What follows is a table of 20 films that contain sulfur, each given with its electron affinity and ionisation energy. None of these figures was measured: they come from calculations with r2SCAN, carried out in VASP. Before these calculations, the structures were relaxed with a different method, PBEsol.

| crystal | crystal structure | film | electron affinity (eV) | ionisation energy (eV) |
|---|---|---|---|---|
| VBS4(100) | I-4 | 10.1 Å | 5.3 | 5.40 |
| CrCuS2(11-20) | R3m | 6.9 Å | 5.0 | 5.03 |
| Sb2AsS2(110) | C2/m | 3.7 Å | 4.9 | 5.03 |
| Ca2ZrSnS6(010) | P2_1/c | 7.0 Å | 4.6 | 6.11 |
| Ag2GeS3(100) | Cmc2_1 | 17.5 Å | 4.5 | 5.76 |
| As2Te2S(010) | Cm | 5.9 Å | 4.5 | 4.50 |
| Ge4SnTe4S(11-20) | R3m | 6.3 Å | 4.2 | 4.78 |
| Ge3TeSeS(11-20) | P3m1 | 6.0 Å | 4.2 | 4.73 |
| Sn2SeS(100) | Pmn2_1 | 8.2 Å | 4.1 | 5.26 |
| GeS(11-20) | R3m | 15.0 Å | 4.0 | 4.82 |
| Zn3CdHgS5(11-20) | R3m | 5.9 Å | 4.0 | 6.12 |
| NaBiS2(11-20) | R-3m | 6.0 Å | 3.9 | 4.58 |
| Na4SnS4(001) | P-42_1c | 13.9 Å | 3.6 | 6.18 |
| Zn2CdHgS4(010) | Cm | 3.9 Å | 3.6 | 6.37 |
| MgCdTeS(11-20) | R3m | 6.5 Å | 3.6 | 5.97 |
| Hg5Ge3Pb2S5(11-20) | – | 9 Å, Pb at the surface | 3.4 | 4.21 |
| Ag2S(100) | Cmcm | 4.6 Å | 3.3 | 5.68 |
| SnPb2S3(001) | Immm | 12.4 Å | 3.1 | 3.94 |
| SrCa4S5(11-20) | R-3m | 8.1 Å | 1.9 | 4.61 |
| NaYSO(11-20) | P3m1 | 8.5 Å | 1.7 | 5.01 |

The spread in electron affinity is bounded by NaYSO(11-20), at 1.7 eV, and VBS4(100), at 5.3 eV. Knowing the electron affinity of one of these crystals says little about its ionisation energy. Averaged over the 3 crystals that contain sodium, the electron affinity is 3.1 eV. For the remainder, the average is 4.0 eV.